For 12 crystals that contain ruthenium, we calculated the Young's modulus, bulk modulus and density with MACE-MPA-0, using MACE. The results are collected in the following table. Keep in mind that the mean atomic mass comes from the chemical formula, not from the calculations.

| crystal | structure | Young's modulus (GPa) | bulk modulus (GPa) | mean atomic mass (u) | density (g/cm³) |
|---|---|---|---|---|---|
| CoIrRu | P3m1 | 421.2 | 287 | 117 | 14.689 |
| Nb2PtRu | P4/mmm | 172.4 | 197 | 120 | 12.092 |
| Co3NiPtRu5 | P4mm | 337.3 | 268 | 94 | 12.032 |
| NiRu3 | Pmm2 | 375.3 | 297 | 90 | 11.387 |
| RuGe | CsCl type | 228.2 | 253 | 87 | 10.420 |
| Cu3Ru | P-6m2 | 155.3 | 159 | 73 | 9.599 |
| NiRuSiGe | P1 | 194.5 | 172 | 65 | 8.369 |
| NiPdRu2Si4 | Pm | 223.9 | 172 | 60 | 7.278 |
| Al5Cu3Ru2 | C2/m | 175.7 | 156 | 53 | 6.575 |
| La4Mn3RuSi4 | Pmm2 | 65.0 | 50 | 78 | 6.098 |
| Al8Cu2PtRu | C222 | 138.1 | 139 | 53 | 5.729 |
| TiPdRuSi6 | P3m1 | 68.7 | 106 | 47 | 4.957 |

In most cases, the crystal with the higher density also has the higher mean atomic mass. NiRuSiGe and La4Mn3RuSi4 go against this tendency. With a density of 8.369 g/cm³, NiRuSiGe is above La4Mn3RuSi4 (6.098 g/cm³), while the mean atomic mass of NiRuSiGe, 65 u, is lower than that of La4Mn3RuSi4, 78 u. More room per atom makes La4Mn3RuSi4 the less dense of the two. Its volume per atom is 21.19 Å³, while that of NiRuSiGe is 12.92 Å³, and this more than offsets the heavier atoms of La4Mn3RuSi4.

These calculations say nothing about whether every crystal here can be made, and some are known only on paper.